### Results for point defects in crystals that contain silicon, change in volume per atom, density of states near the Fermi level and distance to the site's neighbours

The table lists change in volume per atom, density of states near the Fermi level and distance to the site's neighbours for 10 point defects in crystals that contain silicon, all calculated with r2SCAN+rVV10 in the unnamed plane-wave code.

<table>
<tr><th>crystal</th><th>crystal structure</th><th>defect</th><th>change in volume (%)</th><th>DOS within 0.4 eV of the Fermi level (states/eV per atom)</th><th>mean distance to neighbours (Å)</th></tr>
<tr><td>CoSi2</td><td>fluorite</td><td>Ni-doped, cell of 24 atoms</td><td>0.227</td><td>0.3</td><td>2.325</td></tr>
<tr><td>V3Si</td><td>Pm-3n</td><td>16.7% Cr</td><td>-2.351</td><td>1.0</td><td>2.687</td></tr>
<tr><td>CuRh2Si</td><td>Heusler</td><td>Ni-doped, cell of 32 atoms</td><td>-0.043</td><td>0.4</td><td>2.501</td></tr>
<tr><td>CoNiSiGe</td><td>Pmn2_1</td><td>25% Ga</td><td>4.356</td><td>0.3</td><td>2.607</td></tr>
<tr><td>LuRu2Si2</td><td>I4/mmm</td><td>Ni-doped, cell of 25 atoms</td><td>-0.593</td><td>0.5</td><td>2.402</td></tr>
<tr><td>Ta2Si</td><td>I4/mcm</td><td>Ag-doped, cell of 24 atoms</td><td>0.011</td><td>0.5</td><td>3.020</td></tr>
<tr><td>Pt2Si3</td><td>P6_3/mmc</td><td>Ni-doped, cell of 40 atoms</td><td>-1.180</td><td>0.3</td><td>2.401</td></tr>
<tr><td>Ti2SiGe</td><td>Pmmm</td><td>25% Ga</td><td>0.368</td><td>0.5</td><td>2.792</td></tr>
<tr><td>Si7C</td><td>C2/m</td><td>B-doped, cell of 32 atoms</td><td>0.727</td><td>0.1</td><td>2.078</td></tr>
<tr><td>RuSi</td><td>CsCl type</td><td>Cu-doped, cell of 32 atoms</td><td>-0.040</td><td>0.2</td><td>2.499</td></tr>
</table>

Looking down the distance to the site's neighbours column, the values run from 2.078 Å for B-doped Si7C to 3.020 Å for Ag-doped Ta2Si. Sorting by distance to the site's neighbours roughly sorts by density of states near the Fermi level as well, with a larger distance to the site's neighbours usually meaning a higher density of states near the Fermi level.

Not every pair follows the tendency. The distance to the site's neighbours of CoNiSiGe with 25% Ga is larger than that of Ni-doped LuRu2Si2 (2.607 Å versus 2.402 Å), while its density of states near the Fermi level of 0.3 states/eV per atom is lower than the 0.5 states/eV per atom of Ni-doped LuRu2Si2. A further pair goes against the trend as well. Compared with V3Si with 16.7% Cr, Ag-doped Ta2Si has the larger distance to the site's neighbours, 3.020 Å against 2.687 Å, but its density of states near the Fermi level, at 0.5 states/eV per atom, is lower than the 1.0 states/eV per atom of V3Si with 16.7% Cr.